Computed band gap and effective electron mass for crystals that contain magnesium

For 11 crystals that contain magnesium, the band gap and effective electron mass were calculated with PBE, using FLEUR, and are collected in the table. All structures had previously been relaxed using PBEsol. The mean atomic mass is derived from the chemical formula rather than from the calculations.

```
crystal     structure  mean atomic mass (u)  band gap (eV)  electron mass (mₑ)
MgZn2Se3         P3m1                  65.3            1.6               0.127
Mg3Se2S         I-4m2                  43.8            2.8               0.217
MgZnSiSnO6         R3                  33.2            2.7               0.307
MgSn2Br6        P-31m                  82.3            1.7               0.340
MgSnPbBr6        P312                  92.2            1.8               0.348
MgGeO3           Pnma                  29.0            3.1               0.386
Mg2SnS3          Immm                  43.9            0.9               0.392
BaMg2P2         P-3m1                  49.6            1.2               0.394
MgF2         fluorite                  20.8            6.5               0.498
MgIr2O4        spinel                  67.5            1.2               0.544
K2MgH2F2       I4/mmm                  20.4            4.7               0.699
```

- Where the mean atomic mass is higher, the band gap is usually smaller.
- An exception is seen for MgSnPbBr6 and Mg2SnS3: MgSnPbBr6 has the higher mean atomic mass of the two (92.2 u against 43.9 u), yet its band gap is larger (1.8 eV against 0.9 eV).
- A further exception is given by MgSn2Br6 and BaMg2P2: the mean atomic mass of MgSn2Br6 is higher (82.3 u against 49.6 u), yet its band gap is larger (1.7 eV against 1.2 eV).
- The largest band gap in the table is found for MgF2 (6.5 eV), the smallest for Mg2SnS3 (0.9 eV).